## Films that contain arsenic: band gap, electron affinity and ionisation energy

For 9 films that contain arsenic, we calculated band gap, electron affinity and ionisation energy with HSE06 in VASP 6.6.1. The results are in the table. Geometries were taken from an earlier relaxation with PBEsol.

| crystal | crystal structure | film | band gap (eV) | electron affinity (eV) | ionisation energy (eV) |
|---|---|---|---|---|---|
| AlAs(11-20) | wurtzite | 6.0 Å | 1.6 | 4.3 | 5.9 |
| Al2GaAs3(100) | I-4m2 | 10.1 Å | 1.4 | 4.3 | 5.6 |
| Al4AsP3(010) | Cm | 7.8 Å | 2.0 | 4.1 | 6.1 |
| Al5Sb3As2(100) | I-4m2 | 8.5 Å | 1.3 | 4.0 | 5.3 |
| GaAs(110) | zinc blende | 10.0 Å | 1.4 | 4.0 | 5.3 |
| AlGaSbAs(11-20) | R3m | 8.4 Å | 1.4 | 3.8 | 5.3 |
| AlIn2SbAs2(11-20) | P3m1 | 8.6 Å | 1.6 | 3.7 | 5.3 |
| GaInAs2(11-20) | R3m | 8.3 Å | 1.7 | 3.6 | 5.3 |
| CaCd2As2(11-20) | P-3m1 | 4.4 Å | 1.7 | 3.3 | 5.0 |

Where the ionisation energy is higher, the electron affinity is usually larger too. Compare Al4AsP3(010) and Al2GaAs3(100). Al4AsP3(010) has a higher ionisation energy (6.1 eV, against 5.6 eV for Al2GaAs3(100)), but a smaller electron affinity (4.1 eV, against 4.3 eV).